The table lists gap between filled and empty levels and maximum atomic spin moment for 19 point defects in crystals that contain indium, calculated with PBE0 in VASP 6.6.1. Prior to these calculations, all structures had been relaxed with PBEsol.

```
crystal     crystal structure                                                                                defect  gap between filled and empty levels (eV)  max. spin moment of an atom (μB)
Ga3InN4                  P3m1                                                                              8.33% Mn                                     0.000                             3.902
TaInO4                   P2/c                                                   In-on-Ta antisite, cell of 24 atoms                                     1.582                             0.673
ScGaIn2N4                P3m1                                            In vacancy (site 1 of 2), cell of 31 atoms                                     0.983                             0.583
GaInN2                   P3m1  In vacancy (site 1 of 2), +2.4% biaxial strain in the (0001) plane, cell of 31 atoms                                     1.830                             0.578
AlIn2N3                Cmc2_1                                            In vacancy (site 2 of 2), cell of 23 atoms                                     0.700                             0.558
Al3InN4                    Cm                                            Al vacancy (site 2 of 3), cell of 31 atoms                                     1.506                             0.535
ZnIn4CdO8               F-43m                                                             N-doped, cell of 28 atoms                                     0.000                             0.527
CaIn2O4                spinel                                                            Ag-doped, cell of 28 atoms                                     0.000                             0.331
In4SnS8                   R3m                                                             P-doped, cell of 26 atoms                                     0.000                             0.319
InCuO2               P6_3/mmc                                                          In vacancy, cell of 31 atoms                                     0.000                             0.309
ScInCu2O4               P-3m1                                                          In vacancy, cell of 31 atoms                                     0.000                             0.299
In2AsP                    R3m                                                     As interstitial, cell of 29 atoms                                     1.437                             0.286
InGaZnO4                  R3m                                                            Hg-doped, cell of 28 atoms                                     1.722                             0.284
ScIn2Cu3O6               C2/m                                                      H interstitial, cell of 37 atoms                                     2.340                             0.235
Y3Al2InN6                P31m                                                                               16.7% O                                     0.000                             0.167
GaInO3                     R3                                                                                25% Zn                                     0.000                             0.164
SrLiIn3P4               P-43m                                                                              16.7% Cd                                     0.000                             0.104
GaInSb2                  P3m1                                                   Sb-on-In antisite, cell of 36 atoms                                     0.426                             0.086
InSb                 wurtzite                                                             O-doped, cell of 36 atoms                                     0.342                             0.038
```

Of all entries, Ga3InN4 with 8.33% Mn shows the largest maximum atomic spin moment (3.902 μB) and O-doped InSb the smallest (0.038 μB). Within this set, gap between filled and empty levels does not follow maximum atomic spin moment in any clear way. Of the crystals listed, 6 contain nitrogen. Their mean maximum atomic spin moment is 1.054 μB, against 0.281 μB for the others.